### Calculated values: elastic constant C44, transverse speed of sound and minimum optical phonon frequency of crystals that contain niobium

The table below lists the elastic constant C44, transverse speed of sound and minimum optical phonon frequency of 12 crystals that contain niobium, calculated with PBEsol in VASP 6.6.1.

```
crystal      structure  C44 (GPa)  transverse speed of sound (km/s)  min. optical phonon at Γ (cm⁻¹)
LiNbCl6            R-3       11.4                               1.9                            72.69
NbAlPtRu          P4mm      121.4                               2.8                           101.60
TiNb3CN3           R3m      208.6                               4.8                           118.59
NbMnC2        P6_3/mmc      239.2                               4.8                           134.35
Nb2C         CdI2 type       34.0                               2.7                           156.24
NbCo2Rh         P4/mmm      189.3                               3.8                           158.84
TaNbN2           P-3m1      284.5                               4.2                           179.56
TaNbB2          P4/mmm      129.7                               4.1                           183.98
TiNbN2           P-6m2      147.9                               5.2                           201.93
NbAlRu2        Heusler      119.9                               3.7                           203.42
NbPtSi    half-Heusler       39.8                               1.8                           215.29
NbRuP     half-Heusler       91.2                               3.1                           248.45
```

Across the table, the elastic constant C44 is usually higher where the transverse speed of sound is higher. Compared with TaNbN2, TiNbN2 has a higher transverse speed of sound (5.2 km/s versus 4.2 km/s) but a lower elastic constant C44 (147.9 GPa versus 284.5 GPa), contrary to the general pattern. The 3 crystals that contain nitrogen have a mean elastic constant C44 of 213.7 GPa, compared with 108.4 GPa for the rest. Among these crystals, TaNbN2 shows the highest elastic constant C44 (284.5 GPa), while LiNbCl6 shows the lowest (11.4 GPa).